The values in this table come from HSE06@PBE calculations in GPAW 26.7.0 and cover the ionisation energy, electron affinity and band gap of 11 films that contain rubidium. All calculations use structures relaxed beforehand with PBE.

\begin{tabular}{lrrrrr}
\hline
crystal & crystal structure & film & ionisation energy (eV) & electron affinity (eV) & band gap (eV) \\
\hline
RbKY2F8(11-20) & – & 8 Å, Rb at the surface & 9.3 & 0.91 & 8.41 \\
CsRbGeF6(110) & F-43m & 6.4 Å & 9.9 & 1.64 & 8.24 \\
Cs4RbF5(010) & C2/m & 4.3 Å & 7.0 & 0.77 & 6.25 \\
RbKCl2(110) & P4/mmm & 16.4 Å & 7.1 & 1.07 & 6.02 \\
Rb2KI3(001) & – & 11 Å, Rb at the surface & 6.2 & 1.37 & 4.80 \\
CsRbPtCl6(110) & F-43m & 3.7 Å & 7.8 & 4.04 & 3.71 \\
RbLuSO(11-20) & R3m & 7.4 Å & 5.0 & 1.62 & 3.39 \\
RbLuSe2(11-20) & R-3m & 8.3 Å & 5.1 & 2.03 & 3.02 \\
CsRbH2(11-20) & R-3m & 8.8 Å & 3.8 & 0.79 & 2.99 \\
Cs3RbNa2Au6Se6(010) & – & 11 Å, Na at the surface & 4.9 & 2.60 & 2.28 \\
Rb2O(10-11) & R-3m & 10.9 Å & 2.9 & 1.33 & 1.58 \\
\hline
\end{tabular}

A higher ionisation energy tends to go with a larger band gap in this table. The tendency does not hold between CsRbPtCl6(110) and Cs4RbF5(010): the ionisation energy is 7.8 eV for CsRbPtCl6(110) and 7.0 eV for Cs4RbF5(010), but the band gap is 3.71 eV for CsRbPtCl6(110) and 6.25 eV for Cs4RbF5(010), so CsRbPtCl6(110) has the smaller band gap. CsRbGeF6(110) has the highest ionisation energy in the table, at 9.9 eV, and Rb2O(10-11) the lowest, at 2.9 eV. The 3 crystals that contain fluorine have a mean ionisation energy of 8.7 eV, the others a mean of 5.3 eV.